For this part of the report, 7 point defects in crystals that contain arsenic were calculated with r2SCAN in VASP, and their maximum gap near the Fermi level, change in volume per atom and distance to the site's neighbours are given in the table.

```
crystal      crystal structure                      defect  max. gap near the Fermi level (eV)  change in volume (%)  mean distance to neighbours (Å)
Al3GaSb3As                 R3m  Pb-doped, cell of 32 atoms                                 0.3                 2.411                           2.9042
Al3Ga3SbAs5               P3m1                    8.33% Si                                 0.6                 0.245                           2.5195
GaInAs2                  P-4m2  Cd-doped, cell of 32 atoms                                 0.3                 1.195                           2.6280
GaAlAs2                     Cm  In-doped, cell of 32 atoms                                 1.6                 1.403                           2.6063
Al4As3P                   Pmm2                    6.25% Pb                                 1.0                 2.531                           2.7542
Al4GaAs5                    Cm                    8.33% Cd                                 1.7                 1.305                           2.6073
MgSnAs2                  I-42d  Ga-doped, cell of 32 atoms                                 0.6                -0.233                           2.4967
```

I found that a larger change in volume per atom usually went together with a larger distance to the site's neighbours. This did not hold for In-doped GaAlAs2 and Cd-doped GaInAs2. The change in volume per atom of In-doped GaAlAs2 was larger, 1.403 % against 1.195 %, yet its distance to the site's neighbours was smaller, 2.6063 Å against 2.6280 Å. The change in volume per atom ranged from -0.233 % for Ga-doped MgSnAs2 to 2.531 % for Al4As3P with 6.25% Pb.